Below are 8 crystals of two elements. The columns give their longitudinal speed of sound, net spin moment per atom and Poisson's ratio. These values come from PBEsol calculations in VASP. The mean atomic mass is a property of the formula. The calculations do not produce it.

```
crystal             longitudinal speed of sound (km/s)  net moment per atom (μB)  Poisson's ratio  mean atomic mass (u)
ErZn (CsCl type)                                  3.36                      1.19            0.242                   116
Co3Pt (Cu3Au type)                                5.41                      1.39            0.294                    93
CoAg3 (Cu3Au type)                                4.13                      0.36            0.373                    96
FePd3 (Pmmm)                                      5.13                      1.00            0.341                    94
GdAs (rock salt)                                  4.32                      3.49            0.233                   116
Fe3N4 (Fd-3m)                                     8.45                      0.40            0.344                    32
Ni3Pd (Pmmm)                                      5.72                      0.56            0.322                    71
MnSn2 (P4/mmm)                                    3.54                      1.01            0.321                    97
```

The Poisson's ratio mostly falls as the net spin moment per atom grows. A few crystals may break this pattern. Co3Pt and ErZn go against this tendency. Co3Pt has the larger net spin moment per atom, 1.39 μB against 1.19 μB. Yet its Poisson's ratio is higher, 0.294 against 0.242.